Listed here are minimum direct gap and effective electron mass for 8 crystals that contain niobium. They were obtained from calculations with VASP 6.6.1 at the rSCAN level. The calculations were performed on structures previously relaxed with r2SCAN. Mean atomic masses follow from the formula of each crystal and are not results of the calculations.

```
crystal    structure  minimum direct gap (eV)  mean atomic mass (u)  electron mass (mₑ)
TaNbO5          Pmm2                    2.936                 50.55                0.71
TaNbS5          Pmm2                    1.159                 62.02                1.03
Ta2Nb4S15         Cm                    0.709                 57.83                0.63
Li7NbAs4        C2/c                    1.742                 36.76                0.92
TaNbSe5         Pmm2                    0.868                 95.53                0.93
LuNb2AlO8         Cm                    3.726                 42.98                1.26
LaNb2AlO8         Cm                    3.488                 39.97                1.27
ScNb2AlO8         Cm                    4.039                 32.15                1.15
```

In this table the effective electron mass is largest for LaNb2AlO8 and smallest for Ta2Nb4S15, with values of 1.27 mₑ and 0.63 mₑ. There is a tendency for the minimum direct gap to be larger in crystals whose effective electron mass is larger, with some exceptions.

A counterexample is TaNbS5 against TaNbO5: its effective electron mass is larger (1.03 mₑ against 0.71 mₑ), but its minimum direct gap of 1.159 eV is smaller than the 2.936 eV of TaNbO5. Another case: with effective electron mass values of 1.27 mₑ for LaNb2AlO8 and 1.15 mₑ for ScNb2AlO8, LaNb2AlO8 has the larger effective electron mass, while its minimum direct gap of 3.488 eV is smaller than the value of 4.039 eV found for ScNb2AlO8. The effective electron mass shows no steady trend along TaNbO5 0.71 mₑ, TaNbS5 1.03 mₑ, TaNbSe5 0.93 mₑ. Splitting the table by whether the crystals contain aluminium gives mean effective electron masses of 1.23 mₑ for those 3 crystals and 0.84 mₑ for the others.